This table presents the formation energy, elastic constant C44 and shear modulus of 12 crystals that contain nickel. The values were computed with MACE-MPA-0 using MACE. The mean atomic mass is not a result of the calculations but follows directly from the chemical formula.

```
crystal,structure,formation energy (eV/atom),C44 (GPa),mean atomic mass (u),shear modulus (GPa)
ZrNiRuSi2,I-4m2,-0.792,88.42,61,83
Al7Ni3,Im-3m,-0.445,52.22,36,60
NiMoSi2,P4/mmm,-0.316,76.48,53,62
Ni2PdSi6,I4/mmm,-0.288,24.84,44,30
ZnAl4Ni,I422,-0.217,35.54,39,42
CoNiWSi6,P3m1,-0.212,86.49,52,42
AlNi3C,Pm-3m,-0.205,47.32,43,67
AlNiCu2,P3m1,-0.109,56.32,53,52
Mn2Fe3Ni4Pt,P4mm,-0.056,114.09,71,70
Fe7Co3NiPd3,P4mm,-0.011,110.58,68,64
CoNiPt,P3m1,0.004,87.90,104,99
MnFe2Co2NiPdPt,R3m,0.035,53.91,81,63
```

Of all the entries, CoNiPt shows the highest shear modulus (99 GPa) and Ni2PdSi6 the lowest (30 GPa). A higher shear modulus is usually accompanied by a higher elastic constant C44 in this table. An exception is AlNi3C compared with CoNiWSi6. Its shear modulus is higher: 67 GPa versus 42 GPa. Its elastic constant C44 is lower: 47.32 GPa versus 86.49 GPa. For Fe7Co3NiPd3 the shear modulus is 64 GPa and for MnFe2Co2NiPdPt it is 63 GPa, nearly the same value, but the elastic constant C44 is 110.58 GPa for the former and 53.91 GPa for the latter.